The table below collects the band gap, transverse speed of sound, Young's modulus and longitudinal speed of sound for 12 crystals of space group C2/c, computed with PBE in the unnamed code.

```
crystal,band gap (eV),transverse speed of sound (km/s),Young's modulus (GPa),longitudinal speed of sound (km/s)
LaTaO4,4.15,2.582,131.9,4.952
YTaO4,4.13,3.023,175.1,5.660
LuTaO4,4.12,2.694,180.8,5.086
ScTaO4,3.78,2.842,152.4,5.649
ScNbO4,3.34,3.112,129.9,6.507
BaNaCuO2,1.78,1.609,33.4,3.600
BaCuAgO2,1.72,1.731,50.9,3.676
BaS2,1.55,1.926,36.6,3.776
NaLiAg2O2,1.08,1.808,46.1,3.829
Ba2MnO3,0.71,2.307,80.0,4.376
Sr2Ca,0.00,1.610,15.9,2.999
SrCa2,0.00,1.863,18.1,3.475
```

There's a trend here: go to a higher Young's modulus and the band gap tends to be larger too. Not every pair fits. With 80.0 GPa, Ba2MnO3 has a higher Young's modulus than BaNaCuO2 (33.4 GPa), and still its band gap of 0.71 eV is smaller than that of BaNaCuO2, 1.78 eV.

For ScTaO4 3.78 eV, YTaO4 4.13 eV, LaTaO4 4.15 eV, where one element steps down a group, the band gap increases from each crystal to the next. Here's one grouping: 4 crystals that contain tantalum, with a mean band gap of 4.04 eV, and the others, with a mean of 1.27 eV.